### Formation energy, volume per atom and density computed for crystals of space group Pm

We used VASP 6.6.1 with r2SCAN+D3(BJ) to calculate the formation energy, volume per atom and density of 8 crystals of space group Pm, and the table summarizes what came out.

| crystal | formation energy (eV/atom) | volume per atom (Å³) | density (g/cm³) |
|---|---|---|---|
| CdSn5O6 | -1.35 | 17.03 | 6.5 |
| NbMo3SeS7 | -1.07 | 18.47 | 5.1 |
| YTaSe6 | -1.00 | 23.50 | 6.6 |
| Hf2Sn2TeSe4S3 | -0.97 | 25.81 | 6.1 |
| W3MoTe5Se3 | -0.31 | 24.19 | 8.7 |
| VMo3Te8 | -0.31 | 24.90 | 7.6 |
| InBi2SbTe6 | -0.26 | 33.55 | 7.0 |
| BiSb3Te4Se2 | -0.23 | 31.43 | 6.6 |

InBi2SbTe6 stands out with the largest volume per atom, 33.55 Å³, whereas the smallest value, 17.03 Å³, is found for CdSn5O6. As a rule, though not in every case, the crystals with a higher formation energy are also those with a larger volume per atom. A counterexample is W3MoTe5Se3, whose formation energy (-0.31 eV/atom) is higher than that of Hf2Sn2TeSe4S3 (-0.97 eV/atom) but whose volume per atom (24.19 Å³) is smaller than the value for Hf2Sn2TeSe4S3 (25.81 Å³).